Crystals that contain zinc, with band gaps

Listed: band gaps of 11 crystals that contain zinc, computed with PW91 in GPAW 26.7.0. The crystal structures had been relaxed with a different method, PBE, before these calculations. The mean atomic mass is given by the chemical formula alone and was not calculated.

| crystal | structure | band gap (eV) | mean atomic mass (u) |
|---|---|---|---|
| MgZn3O4 | Pm | 1.281 | 36 |
| CdZnS2 | P6_3mc | 1.256 | 60 |
| K4ZnP2 | R-3m | 0.956 | 41 |
| ZnBeCd2Se4 | Pm | 0.888 | 77 |
| ZnO | zinc blende | 0.644 | 41 |
| Zn2TeSe | R3m | 0.456 | 84 |
| CaZn2BiAs | P3m1 | 0.000 | 91 |
| ZnCd | WC type | 0.000 | 89 |
| ZnIr3N | Pm-3m | 0.000 | 131 |
| Zn2TeSe | P-6m2 | 0.000 | 84 |
| Mg2Zn2AgAu | P-6m2 | 0.000 | 81 |

Where the band gap is larger, the mean atomic mass is usually lower. The trend is not followed by CdZnS2 and ZnO. The band gap of CdZnS2 is larger (1.256 eV, against 0.644 eV for ZnO), while the mean atomic mass of CdZnS2, at 60 u, is higher than the 41 u of ZnO. These calculations do not establish that every crystal listed can be made. Some of them exist only on paper.